What you see in the table are the shear modulus, Poisson's ratio and longitudinal speed of sound of 10 crystals of two elements, calculated with PET-OMAD-S using UPET 0.3.1.

```
crystal   structure  shear modulus (GPa)  Poisson's ratio  longitudinal speed of sound (km/s)
BaPd           Cmcm                   14             0.32                                2.73
NiCu3         P-6m2                   62             0.34                                5.16
NbRe2     CdI2 type                   90             0.36                                4.97
CrB        I4_1/amd                  202             0.21                                9.23
RuSe2          Pa-3                  101             0.22                                5.79
Sn3N4         I-43d                   42             0.31                                4.77
KNa2       P6_3/mmc                    2             0.38                                2.88
Ge2B13         R-3m                   88             0.24                                8.69
SnPb3    Cu3Au type                    9             0.40                                2.28
Ta2Co        I4/mcm                   70             0.35                                4.41
```

The longitudinal speed of sound and the shear modulus mostly go up together here. Where the longitudinal speed of sound is higher, the shear modulus is usually higher too. Not every pair fits. For NiCu3 the longitudinal speed of sound is 5.16 km/s and for NbRe2 it is 4.97 km/s, so NiCu3 is ahead there. Its shear modulus, however, is lower: 62 GPa for NiCu3, 90 GPa for NbRe2. The longitudinal speed of sound spans from 2.28 km/s for SnPb3 up to 9.23 km/s for CrB.